The table lists the minimum optical phonon frequency, longitudinal speed of sound, elastic constant C13 and elastic constant C11 of 11 crystals that contain gallium, calculated with r2SCAN in the unnamed plane-wave code.

```
crystal    structure  min. optical phonon at Γ (cm⁻¹)  longitudinal speed of sound (km/s)  C13 (GPa)  C11 (GPa)
GaAgTe2        I-42d                               30                                 3.5       39.1       62.7
ScGaCu2O4      P-3m1                               52                                 6.6      107.4      227.3
GaBO3           R-3c                              223                                 8.6      112.6      457.3
AlGa2AsP2       P3m1                               69                                 6.2       38.7      162.9
GaInP2         P-4m2                               86                                 5.5       57.1      142.3
TaGaO4      I4_1/amd                              118                                 6.9      164.4      461.5
Lu2Ga8Cu      P4/mmm                               62                                 4.0       54.1      133.3
Al3GaO6          R-3                              179                                 9.2       79.8      461.0
Al4GaCo5      P4/mmm                              105                                 7.3      133.6      331.5
GaInAs2        P-4m2                               64                                 4.5       47.7      118.5
GaAgSe2        I-42d                               25                                 3.8       50.0       76.6
```

Crystals with a higher longitudinal speed of sound mostly have a higher minimum optical phonon frequency as well. Counter to this tendency, the minimum optical phonon frequency of ScGaCu2O4 (52 cm⁻¹) is lower than that of GaInP2 (86 cm⁻¹), even though the longitudinal speed of sound of ScGaCu2O4 is higher (6.6 km/s vs 5.5 km/s).